The following table holds 14 crystals of space group R3m that contain lead together with their Fermi velocity, density of states near the Fermi level, density and mean nearest-neighbour distance, all calculated by me with rev-vdW-DF2 in VASP. These results say nothing about whether each crystal can be made. A few exist only on paper.

```
crystal	mean Fermi velocity (×10⁵ m/s)	DOS within 0.2 eV of the Fermi level (states/eV per atom)	density (g/cm³)	mean nearest-neighbour distance (Å)
RuPbN2	2.362	0.636	8.820	2.01
GePbBi2	7.159	0.511	8.426	2.92
GePbC2	4.967	0.376	8.068	2.06
SiPbBi2	6.640	0.484	8.054	2.86
GePbTeC	12.209	0.245	8.037	2.30
GePbSeC	7.626	0.364	7.699	2.22
SiPbBiSb	9.282	0.354	7.474	2.75
CuPbTeS	6.016	0.612	7.208	2.43
GePbCS	5.313	0.495	7.092	2.17
GePbSbAs	9.644	0.355	7.041	2.64
GeSnPbC	4.943	0.211	7.034	2.36
SiPbAsP	10.044	0.302	6.034	2.44
SiSn2Pb	6.020	0.178	5.891	2.76
SiPbSb2	5.108	0.299	5.660	2.70
```

Crystals with a higher density of states near the Fermi level mostly have a higher density as well. The tendency does not hold for CuPbTeS and GePbC2: although the density of states near the Fermi level of CuPbTeS (0.612 states/eV per atom) is higher than that of GePbC2 (0.376 states/eV per atom), the density of CuPbTeS (7.208 g/cm³) is lower than that of GePbC2 (8.068 g/cm³). Likewise, GePbCS has a higher density of states near the Fermi level than GePbTeC (0.495 states/eV per atom against 0.245 states/eV per atom), but I find its density to be lower: 7.092 g/cm³ against 8.037 g/cm³. The 5 crystals that contain silicon have a mean density of 6.623 g/cm³. For the others the mean is 7.714 g/cm³.